**Density, band gap and mean nearest-neighbour distance for a set of crystals that contain nitrogen**

For 8 crystals that contain nitrogen I computed density, band gap and mean nearest-neighbour distance at the LDA level in CP2K 2026.2. The table gives the values.

| crystal | density (g/cm³) | band gap (eV) | mean nearest-neighbour distance (Å) |
|---|---|---|---|
| YAlIn2N4 (I-42m) | 5.9 | 1.3 | 2.00 |
| Ga3In2N5 (R3m) | 6.6 | 0.3 | 1.98 |
| Sc2GaInN4 (P2/m) | 6.3 | 1.5 | 2.19 |
| Ga4As2PN (Pmm2) | 4.7 | 0.0 | 2.12 |
| AlGa3In4N8 (Pm) | 6.4 | 0.6 | 1.98 |
| Ga7AsN6 (R3m) | 6.2 | 0.0 | 1.97 |
| Mg2SiGeN4 (P2_1) | 3.9 | 3.7 | 1.84 |
| ScAl2In2N5 (C2/m) | 6.3 | 2.0 | 2.10 |

In this table, knowing the band gap of a crystal tells me little about its density. I separated the 5 crystals that contain indium from the rest. Their mean density is 6.3 g/cm³, that of the rest 4.9 g/cm³.